### Fermi velocity, density of states near the Fermi level and lattice parameter a for a set of crystals with the antifluorite structure

I run LDA calculations in SIESTA for 10 crystals with the antifluorite structure, and the table shows the resulting Fermi velocity, density of states near the Fermi level and lattice parameter a. I include the mean atomic mass for comparison, but it comes straight from the formula, not from the calculations.

```
crystal,mean Fermi velocity (×10⁵ m/s),mean atomic mass (u),DOS within 0.2 eV of the Fermi level (states/eV per atom),a (Å)
In2Pt,11.59,141.6,0.37,6.34
Ga2Pd,11.10,82.0,0.36,5.86
Al2Pd,10.72,53.5,0.38,5.86
Ga2Pt,10.61,111.5,0.38,5.89
Al2Pt,9.99,83.0,0.39,5.87
Rh2P,8.78,78.9,0.31,5.47
In2Bi,5.87,146.2,0.66,7.31
Pd2Si,5.76,80.3,0.57,5.61
Ru2P,5.12,77.7,1.22,5.47
Ti2Co,2.85,51.6,0.91,5.65
```

As a rule, though not a strict one, a crystal with a larger lattice parameter a also has a higher mean atomic mass. Compare Al2Pd with Pd2Si. The lattice parameter a is 5.86 Å for Al2Pd and 5.61 Å for Pd2Si. The mean atomic mass is 53.5 u and 80.3 u. So Al2Pd has the larger lattice parameter a and yet the lower mean atomic mass.